**Results for films with (010) faces: work function and density of states near the Fermi level**

Here are 10 films with (010) faces with their work function and density of states near the Fermi level, calculated with HSE06 using the unnamed plane-wave code. These calculations start from structures that had already been relaxed with r2SCAN.

| crystal | crystal structure | film | work function (eV) | DOS within 0.2 eV of the Fermi level (states/eV per atom) |
|---|---|---|---|---|
| Cu2GeTe3(010) | Imm2 | 12.6 Å | 4.742 | 0.1 |
| Cd5HgO6(010) | C2/m | 15.0 Å | 5.093 | 0.1 |
| Cu4Pd(010) | I4/m | 7.3 Å | 4.419 | 0.2 |
| ScWO4(010) | Cmmm | 13.9 Å | 4.366 | 0.2 |
| Ba6NO3F2(010) | C2/m | 17.6 Å | 2.352 | 0.2 |
| AlWO4(010) | P2_1/c | 6.8 Å | 4.616 | 0.3 |
| WP2(010) | C2/m | 4.7 Å | 5.014 | 0.4 |
| MoAs2(010) | C2/m | 6.6 Å | 4.606 | 0.5 |
| TiAl5Ru6(010) | Cmmm | 19.0 Å | 4.755 | 0.5 |
| Sc6As2S(010) | C2/m | 5.6 Å | 3.440 | 0.7 |

Of all the crystals here, Cd5HgO6(010) has the largest work function (5.093 eV) and Ba6NO3F2(010) the smallest (2.352 eV). The work function and the density of states near the Fermi level don't seem to be related in any clear way here. Take Cd5HgO6(010) and WP2(010). Their work function is almost equal (5.093 eV against 5.014 eV), while their density of states near the Fermi level differs clearly (0.1 states/eV per atom against 0.4 states/eV per atom).